## Films that contain potassium: ionisation energy, band gap and electron affinity

Calculated values of ionisation energy, band gap and electron affinity are given below for 6 films that contain potassium. All were obtained with PBE+D3(BJ) using SIESTA.

```
crystal         crystal structure                    film  ionisation energy (eV)  band gap (eV)  electron affinity (eV)
KNa2Cl3(110)                    –  8 Å, Na at the surface                   5.845           3.51                   2.339
Rb2KCl3(110)                    –  8 Å, Rb at the surface                   5.015           4.69                   0.323
K5Sr2As3(100)              I4/mmm                  10.8 Å                   1.771           0.19                   1.582
KCl(110)                        –   8 Å, K at the surface                   5.280           4.54                   0.738
K3BrCl2(001)                 Immm                  13.8 Å                   5.258           4.53                   0.729
KCaCO3F(11-20)              P-6m2                  10.2 Å                   5.557           4.39                   1.167
```

Of all entries, the electron affinity is largest for KNa2Cl3(110) (2.339 eV) and smallest for Rb2KCl3(110) (0.323 eV). Where the electron affinity is larger, the band gap is, as a rule, smaller. An exception is formed by KNa2Cl3(110) and K5Sr2As3(100): the electron affinity of KNa2Cl3(110) (2.339 eV) is larger than that of K5Sr2As3(100) (1.582 eV), yet its band gap (3.51 eV) is larger than that of K5Sr2As3(100) (0.19 eV).